### Point defects in crystals that contain oxygen and their calculated outward shift of the neighbours, gap between filled and empty levels and maximum shift of a host atom

The table below lists the outward shift of the neighbours, gap between filled and empty levels and maximum shift of a host atom of 11 point defects in crystals that contain oxygen, calculated at the PBEsol level with Quantum ESPRESSO.

| crystal | crystal structure | defect | mean outward shift of neighbours (Å) | gap between filled and empty levels (eV) | max. shift of a host atom (Å) |
|---|---|---|---|---|---|
| LiNbO3 | R3c | Nb vacancy, cell of 39 atoms | 0.311 | 0.0 | 0.64 |
| ScGa2InO6 | R3 | Ga-on-In antisite, cell of 40 atoms | -0.112 | 2.8 | 0.15 |
| MgSb2O6 | P4_2/mnm | Sb vacancy, cell of 35 atoms | 0.077 | 0.0 | 0.11 |
| GaInCdO4 | R3m | O vacancy (next to 3 Ga), cell of 27 atoms | -0.035 | 0.1 | 0.14 |
| K3NbO8 | I-42m | K vacancy (8-fold site), cell of 23 atoms | 0.052 | 0.0 | 0.21 |
| Si2CO6 | C2 | O vacancy (site 3 of 3), cell of 35 atoms | -0.313 | 5.4 | 0.61 |
| ZrO2 | P2_1/c | O vacancy (3-fold site), cell of 23 atoms | 0.003 | 0.5 | 0.08 |
| Na2AlCoO4 | C2/m | Co vacancy, cell of 31 atoms | 0.220 | 0.0 | 0.24 |
| CdO | rock salt | O vacancy, cell of 31 atoms | -0.017 | 0.3 | 0.02 |
| CaTi2PbO6 | P4mm | Pb-on-Ca antisite, cell of 40 atoms | 0.008 | 1.9 | 0.15 |
| NaFeO2 | C2/m | Na vacancy, cell of 31 atoms | 0.125 | 0.0 | 0.22 |

A smaller gap between filled and empty levels is mostly found in crystals whose outward shift of the neighbours is larger. Not all pairs follow the trend. For the Pb-on-Ca antisite in CaTi2PbO6, the outward shift of the neighbours is larger than for the O vacancy in GaInCdO4 (0.008 Å against -0.035 Å), while the gap between filled and empty levels of the Pb-on-Ca antisite in CaTi2PbO6 (1.9 eV) is larger than that of the O vacancy in GaInCdO4 (0.1 eV). The largest outward shift of the neighbours in the table is found for the Nb vacancy in LiNbO3, at 0.311 Å, and the smallest for the O vacancy in Si2CO6, at -0.313 Å.